We now look at 15 films with (101) faces. Their work function and density of states near the Fermi level, as given below, come from PBEsol calculations carried out in VASP.

```
crystal         crystal structure                    film  work function (eV)  DOS within 0.2 eV of the Fermi level (states/eV per atom)
Zr2Au(101)                 I4/mmm                  12.6 Å                3.40                                                       0.81
SrCu2As2(101)              I4/mmm                  11.6 Å                4.67                                                       0.37
VSb2(101)                  I4/mcm                   6.3 Å                4.38                                                       0.76
NiRuSi4(101)               P4/mmm                   6.4 Å                5.07                                                       0.42
Ni2B(101)                  I4/mcm                   8.0 Å                4.96                                                       0.62
NiRu(101)                  P4/mmm                  10.5 Å                5.23                                                       1.45
BaRu2As2(101)              I4/mmm                  11.8 Å                4.27                                                       0.66
ZrGeSb(101)                P4/nmm                  10.4 Å                4.60                                                       0.36
MnAl(101)                  P4/mmm                  12.8 Å                4.69                                                       0.69
BaFe2As2(101)              I4/mmm                   3.7 Å                4.17                                                       0.76
AuPt(101)                  P4/mmm                   3.7 Å                5.40                                                       1.39
BaCu2BiAs(101)                  –  8 Å, Bi at the surface                4.49                                                       0.52
YB2C2(101)                 P4/mbm                   8.8 Å                3.51                                                       0.22
ZnIn2(101)                 I4/mcm                   6.3 Å                4.12                                                       0.52
FeBi2(101)                 I4/mcm                   4.4 Å                3.89                                                       0.95
```

If we compare the work function with the density of states near the Fermi level, no consistent pattern appears for these crystals. The largest work function in the table belongs to AuPt(101) (5.40 eV). The smallest work function belongs to Zr2Au(101) (3.40 eV). The 3 crystals that contain nickel have a mean work function of 5.09 eV, while the others have a mean of 4.30 eV.